Computed density and volume per atom across crystals of space group Cm

Here are calculated values for 13 crystals of space group Cm, covering density and volume per atom, obtained with PBE using the unnamed plane-wave code.

| crystal | density (g/cm³) | volume per atom (Å³) |
|---|---|---|
| Al2Ga6PN7 | 5.0 | 12.45 |
| Al2In6SbN7 | 6.1 | 16.49 |
| AlGaIn3As3N2 | 5.5 | 20.78 |
| Si7Ge | 2.7 | 20.81 |
| KScAl2Au2 | 6.5 | 22.48 |
| AlGa3Sb2P2 | 4.5 | 25.15 |
| KSrAl2Au2 | 6.3 | 25.18 |
| SiGe5Sn2 | 4.9 | 26.40 |
| Si3Ge3Sn2 | 4.2 | 26.74 |
| Cd2Sn2AsP3 | 4.8 | 27.11 |
| Al3In3Bi3AsP2 | 5.5 | 30.19 |
| Al2GaInSb4 | 4.8 | 31.59 |
| AlIn3Sb4 | 5.1 | 34.80 |

In this table the volume per atom and the density show no clear relation to each other. Mean atomic mass divided by volume per atom gives the density. Working in u and Å³, the result is multiplied by 1.6605 to express it in g/cm³. For AlGaIn3As3N2 and Si7Ge the volume per atom is practically the same (20.78 Å³ and 20.81 Å³), whereas the density comes out at 5.5 g/cm³ and 2.7 g/cm³ respectively.